Density and volume per atom of crystals of three elements

Here are 8 crystals of three elements together with their density and volume per atom. These values are calculated, not measured: the method is LDA, and the program is CP2K. The mean atomic mass needs no calculation of the electronic structure. The formula is enough to give it. Keep in mind that LDA tends to give volumes a little too small, which makes the densities a little too high.

\begin{tabular}{lrrr}
\hline
crystal & density (g/cm³) & volume per atom (Å³) & mean atomic mass (u) \\
\hline
Al3InP4 (Pmm2) & 3.146 & 21.09 & 39.96 \\
Mg3Cu3P4 (P-43m) & 3.721 & 17.29 & 38.74 \\
CaTiO3 (cubic perovskite) & 4.084 & 11.05 & 27.19 \\
Cu3AsS4 (P-43m) & 4.668 & 17.51 & 49.23 \\
TiSnO3 (P4mm) & 5.749 & 12.40 & 42.91 \\
NaInO2 (R-3m) & 5.894 & 11.96 & 42.45 \\
Ge2SiN4 (spinel) & 5.960 & 9.13 & 32.77 \\
SiSn3O8 (Immm) & 6.648 & 10.66 & 42.68 \\
\hline
\end{tabular}

- Here the two properties run against each other: where the density is higher, the volume per atom is usually smaller.
- A departure from this is found for TiSnO3 and CaTiO3. Although the density of TiSnO3 is higher (5.749 g/cm³ versus 4.084 g/cm³), its volume per atom is larger (12.40 Å³ versus 11.05 Å³).
- Density is mean atomic mass over volume per atom. For TiSnO3 the volume per atom is larger, but the mean atomic mass is higher as well (42.91 u against 27.19 u for CaTiO3), and that is what makes TiSnO3 the denser one.
- The mean density is 5.594 g/cm³ for the 4 crystals that contain oxygen and 4.374 g/cm³ for those that do not.
- The density ranges from 3.146 g/cm³ for Al3InP4 up to 6.648 g/cm³ for SiSn3O8.